# Crystals of three elements: calculated band gaps

Calculations with r2SCAN+rVV10 in VASP 6.6.1 give the band gaps listed below for 8 crystals of three elements. Prior to the calculations, each crystal structure had been relaxed with r2SCAN. The mean atomic mass is not a result of the calculations, but follows directly from the formula.

| crystal | structure | band gap (eV) | mean atomic mass (u) |
|---|---|---|---|
| Si3SnO8 | P3m1 | 3.84 | 28 |
| Rb2PdF6 | Fm-3m | 2.70 | 43 |
| CuAu3Sn4 | P2/m | 0.00 | 141 |
| AgAu2Sn | P-6m2 | 0.00 | 155 |
| Ga3AlN4 | Cm | 2.86 | 37 |
| Zr2InC | P6_3/mmc | 0.00 | 77 |
| AlInAs2 | R3m | 1.04 | 73 |
| Cu2AuBi | F-43m | 0.00 | 133 |

The 3 crystals that contain gold have a mean band gap of 0.00 eV, while the others have a mean of 2.09 eV. The band gap broadly runs against the mean atomic mass: where the mean atomic mass is higher, the band gap is mostly smaller.